I calculated the Young's modulus, Fermi velocity, formation energy and elastic constant C11 of 6 crystals that contain nickel with LDA, using CP2K, and collect the results in the table below.

```
crystal                Young's modulus (GPa)  mean Fermi velocity (×10⁵ m/s)  formation energy (eV/atom)  C11 (GPa)
NiCu2Hg (P4/mmm)                         164                           5.762                        0.06      227.3
NiSi2 (fluorite)                         151                           6.596                       -0.39      213.0
Al2Ni (antifluorite)                     151                           9.112                       -0.45      212.1
NiGe2 (fluorite)                          97                           8.075                       -0.13      173.0
InNiSb (half-Heusler)                     99                           7.531                       -0.13      167.9
ZnNiSn2 (P-3m1)                          110                           9.125                       -0.11      145.9
```

The elastic constant C11 ranges from 145.9 GPa for ZnNiSn2 to 227.3 GPa for NiCu2Hg. I observe a general tendency for the Fermi velocity to be lower in crystals whose elastic constant C11 is higher, with some exceptions. An exception is Al2Ni: its elastic constant C11 of 212.1 GPa is higher than that of InNiSb (167.9 GPa), but its Fermi velocity is higher, 9.112 ×10⁵ m/s compared with 7.531 ×10⁵ m/s.